Elastic constant C33, maximum zone-centre phonon frequency without LO shift and density calculated for crystals of space group P4/mmm that contain platinum

The table below lists the elastic constant C33, maximum zone-centre phonon frequency without LO shift and density of 9 crystals of space group P4/mmm that contain platinum. All values were calculated with PET-OMAD-S in UPET 0.3.1.

| crystal | C33 (GPa) | max. phonon at Γ, no LO shift (cm⁻¹) | density (g/cm³) |
|---|---|---|---|
| LaZnPt2 | 223.2 | 157.24 | 13.23 |
| HgPtTeSe | 202.0 | 180.43 | 11.46 |
| CdPtTeSe | 191.5 | 185.63 | 9.84 |
| ZnPtTeSe | 205.1 | 188.86 | 9.69 |
| ZnAgPt2 | 202.7 | 218.89 | 15.80 |
| VPt | 422.6 | 232.47 | 14.85 |
| K2PtBr4 | 18.6 | 233.93 | 4.25 |
| LiZnPt6 | 281.2 | 371.92 | 18.11 |
| LiZnPt2 | 212.1 | 460.65 | 14.63 |

Of all the crystals in the table, LiZnPt6 had the highest density (18.11 g/cm³), and K2PtBr4 had the lowest density (4.25 g/cm³). When the crystals were compared, those with a higher density mostly also had a higher elastic constant C33. ZnAgPt2 and LaZnPt2 went against this. With 15.80 g/cm³, ZnAgPt2 had a higher density than LaZnPt2, which had 13.23 g/cm³. Even so, the elastic constant C33 of ZnAgPt2, 202.7 GPa, was lower than that of LaZnPt2, 223.2 GPa.